### Computed longitudinal speed of sound, formation energy and Poisson's ratio across crystals of space group Imm2 that contain selenium

This table collects 8 crystals of space group Imm2 that contain selenium. Their longitudinal speed of sound, formation energy and Poisson's ratio were calculated with VASP at the PBEsol level.

```
crystal     longitudinal speed of sound (km/s)  formation energy (eV/atom)  Poisson's ratio
Zn5TeSe2S2                               4.583                     -0.6458           0.3100
Zn5Te2Se3                                4.114                     -0.5436           0.3014
Mg3Te2Se                                 3.937                     -0.9428           0.3559
Zn3CdHgSe5                               3.826                     -0.5360           0.3402
Cd3TeSeS                                 3.586                     -0.4961           0.3650
Hg3SeS2                                  3.159                     -0.1805           0.3772
Hg3TeSeS                                 2.945                     -0.1536           0.3757
Hg3Te2Se                                 2.833                     -0.1590           0.3564
```

On the whole, longitudinal speed of sound and formation energy move in opposite directions here: a higher longitudinal speed of sound usually comes with a lower formation energy. The trend does not hold for Zn5TeSe2S2 and Mg3Te2Se. Zn5TeSe2S2 has a higher longitudinal speed of sound than Mg3Te2Se (4.583 km/s and 3.937 km/s). Its formation energy of -0.6458 eV/atom is still higher than the -0.9428 eV/atom of Mg3Te2Se. The formation energy spans from -0.9428 eV/atom for Mg3Te2Se up to -0.1536 eV/atom for Hg3TeSeS.